For 7 crystals that contain sulfur, the densities of states near the Fermi level were calculated in PySCF 2.15.1 with LDA. The results are tabulated here. All structures had been relaxed with PBEsol prior to the calculations. Mean atomic mass: from the formula, not computed. These calculations do not show whether all of these crystals can be made. Some exist only on paper.

\begin{tabular}{lrr}
\hline
crystal & DOS within 0.2 eV of the Fermi level (states/eV per atom) & mean atomic mass (u) \\
\hline
Cd4Se3S (P4/mmm) & 0.301 & 89.83 \\
NiSbTe2S2 (P-6m2) & 0.521 & 83.30 \\
CoSbTe2S2 (P-6m2) & 0.568 & 83.34 \\
FeSbTe2S2 (P-6m2) & 0.645 & 82.82 \\
AuS (wurtzite) & 0.689 & 114.52 \\
CrS (NiAs type) & 0.739 & 42.03 \\
La8S (P-62m) & 1.254 & 127.04 \\
\hline
\end{tabular}

The mean atomic mass and the density of states near the Fermi level show no consistent connection here. La8S has the highest density of states near the Fermi level in the table (1.254 states/eV per atom), and Cd4Se3S has the lowest density of states near the Fermi level (0.301 states/eV per atom).